Computed minimum optical phonon frequency, Debye temperature, Young's modulus and elastic constant C12 for crystals that contain iron

The table lists 9 crystals that contain iron with their minimum optical phonon frequency, Debye temperature, Young's modulus and elastic constant C12. All values come from PET-OMat-S calculations run in UPET.

```
crystal              min. optical phonon at Γ (cm⁻¹)  elastic Debye temperature (K)  Young's modulus (GPa)  C12 (GPa)
AlFe5Si4 (P4/mmm)                              90.45                            662                    319      132.9
FeNi2Pd (P4/mmm)                              145.89                            428                    215      132.2
TiFe3 (P4/mmm)                                181.60                            457                    190      104.0
MnFe2Co (P4mm)                                196.66                            485                    220       90.4
InFe2Co4Ge (P4/nmm)                            84.66                            379                    164       80.7
MnFeCo6 (Fm-3m)                               107.29                            438                    185       79.8
AlFeAsN (P3m1)                                 97.34                            286                     57       65.7
CaFe2AsP (I4mm)                               172.98                            440                    148       63.0
Ce2AlFeO6 (P4/mmm)                             53.29                            536                    213       45.4
```

Put the Debye temperature next to the Young's modulus. Where the Debye temperature is higher, the Young's modulus is mostly higher as well. Compare TiFe3 with FeNi2Pd. The Debye temperature is 457 K for TiFe3 and 428 K for FeNi2Pd. The Young's modulus is 190 GPa for TiFe3 and 215 GPa for FeNi2Pd. So here the trend breaks, since the Young's modulus of TiFe3 is lower. In the table, AlFe5Si4 has the highest Debye temperature. That value is 662 K. At the other end sits AlFeAsN, with 286 K.